The density of states near the Fermi level, net spin moment per atom and mean nearest-neighbour distance of selected crystals of space group P4/mmm, as calculated

The data set covers 7 crystals of space group P4/mmm. For each of them the density of states near the Fermi level, net spin moment per atom and mean nearest-neighbour distance were calculated in VASP with TPSS, and the results are listed in the table.

| crystal | DOS within 0.2 eV of the Fermi level (states/eV per atom) | net moment per atom (μB) | mean nearest-neighbour distance (Å) |
|---|---|---|---|
| TaRuPb2O6 | 0.244 | 0.10 | 2.13 |
| Co2Cu | 1.413 | 1.21 | 2.35 |
| Mn2CoNi | 0.708 | 2.23 | 2.47 |
| FeNi | 0.602 | 1.63 | 2.49 |
| Co2Pd | 1.219 | 1.47 | 2.51 |
| Mn2CoPd | 0.486 | 2.28 | 2.54 |
| Mn2CoPt | 0.471 | 2.26 | 2.54 |

The mean nearest-neighbour distances and net spin moments per atom in the table broadly rise together, so that a crystal with a larger mean nearest-neighbour distance usually also has a larger net spin moment per atom. An example that runs the other way is Co2Pd, whose mean nearest-neighbour distance of 2.51 Å is larger than the 2.47 Å of Mn2CoNi, while its net spin moment per atom, 1.47 μB, is smaller than the 2.23 μB found for Mn2CoNi. Taken together, the 3 crystals in the table that contain manganese reach a mean net spin moment per atom of 2.26 μB, while the others average 1.10 μB. Among the crystals listed, the largest net spin moment per atom belongs to Mn2CoPd (2.28 μB) and the smallest net spin moment per atom to TaRuPb2O6 (0.10 μB).